Volume per atom and lattice parameter c for a set of crystals of space group R-3m that contain sulfur

The table below lists the volume per atom and lattice parameter c of 9 crystals of space group R-3m that contain sulfur, all calculated with rSCAN in VASP.

```
crystal,volume per atom (Å³),c (Å)
Pb2SeS,27.776,20.9791
CaPbS2,24.843,20.4029
CaGeS2,21.709,19.3709
CaSnS2,24.123,20.1972
BaCaS2,27.964,21.1508
Sn2SeS,25.747,20.4311
HgPbS2,23.696,19.6455
RbBiS2,28.804,23.1000
KLaS2,29.037,21.9212
```

Among these crystals, RbBiS2 has the largest lattice parameter c, at 23.1000 Å, while CaGeS2 has the smallest, at 19.3709 Å. On the whole, the volume per atom is larger where the lattice parameter c is larger, although the trend is not strict. Among the departures from this tendency is RbBiS2. Its lattice parameter c of 23.1000 Å exceeds the 21.9212 Å of KLaS2, whereas its volume per atom (28.804 Å³) is smaller than the 29.037 Å³ found for KLaS2. In the sequence CaGeS2 19.3709 Å, CaSnS2 20.1972 Å, CaPbS2 20.4029 Å, where only one element changes down a group, each step brings an increase in lattice parameter c.